The density, formation energy and volume per atom of crystals that contain zinc as calculated

I used UPET with PET-OMAD-S to calculate the density, formation energy and volume per atom of 11 crystals that contain zinc. The table collects the results.

```
crystal,structure,density (g/cm³),formation energy (eV/atom),volume per atom (Å³)
CaZn3S4,P3m1,3.5,-1.027,21.50
MgZn3Se2S2,Cm,4.3,-0.855,21.58
Zn4SeS3,Amm2,4.5,-0.782,19.97
MgZn3Cd3Se7,R3m,5.2,-0.683,25.32
Ba2ZnN2,I4/mmm,5.6,-0.520,21.89
Zn4PbSe2S3,I4mm,6.0,-0.445,20.06
Zn3Pt4Sn3,P2/m,12.3,-0.430,18.06
ZnH4SN2,P2_1,2.7,-0.376,9.92
Zn2CuAu,Heusler,11.7,-0.164,13.91
ZnCN2,I-42d,3.4,-0.120,12.98
Mg2ZnSi2,P2/c,3.1,0.055,18.53
```

Where the formation energy is higher, the volume per atom tends to be smaller. One deviation concerns MgZn3Cd3Se7 and CaZn3S4: with -0.683 eV/atom against -1.027 eV/atom, MgZn3Cd3Se7 has the higher formation energy, yet its volume per atom, 25.32 Å³, is larger than the 21.50 Å³ of CaZn3S4. Separating out the 5 crystals that contain sulfur gives a mean formation energy of -0.697 eV/atom for them and -0.310 eV/atom for the rest. The formation energy of Mg2ZnSi2, 0.055 eV/atom, is the highest in the table, and that of CaZn3S4, -1.027 eV/atom, is the lowest.